Listed here are 15 crystals that contain gold with their elastic constant C13 and minimum optical phonon frequency. These are calculated values, obtained with PET-OMat-S in UPET 0.3.1, not measurements.

```
crystal,C13 (GPa),min. optical phonon at Γ (cm⁻¹)
Ni6AuHg (P-6m2),125.6,65.0
Zn2NiAuGe2 (R3m),79.0,45.3
Ag5Au4 (I4/mmm),98.4,66.9
Au3PdSn (P3m1),82.1,53.2
ZrHfAl2Au2 (P-62m),110.7,75.0
GaAuRe2 (P4/mmm),198.1,117.6
Zn2AuPdGe2 (R3m),78.1,32.7
Au5Pd3 (I4/mmm),143.4,59.9
AgAu4PdSn2 (R3m),79.1,20.0
AuBiS2 (R-3m),55.9,43.2
Ag3Au3Sn2 (R-3m),57.9,20.4
LiAu2 (CdI2 type),54.0,31.6
CrAuTe2 (P-3m1),51.2,32.6
Au3Sn2Sb4 (P-3m1),69.2,27.1
ThAl2Au2 (P4/nmm),89.2,57.9
```

Broadly, the elastic constant C13 follows the minimum optical phonon frequency: a higher minimum optical phonon frequency mostly goes with a higher elastic constant C13. One exception is AuBiS2. Its minimum optical phonon frequency is higher than that of AgAu4PdSn2 (43.2 cm⁻¹ against 20.0 cm⁻¹), yet its elastic constant C13 is lower (55.9 GPa against 79.1 GPa).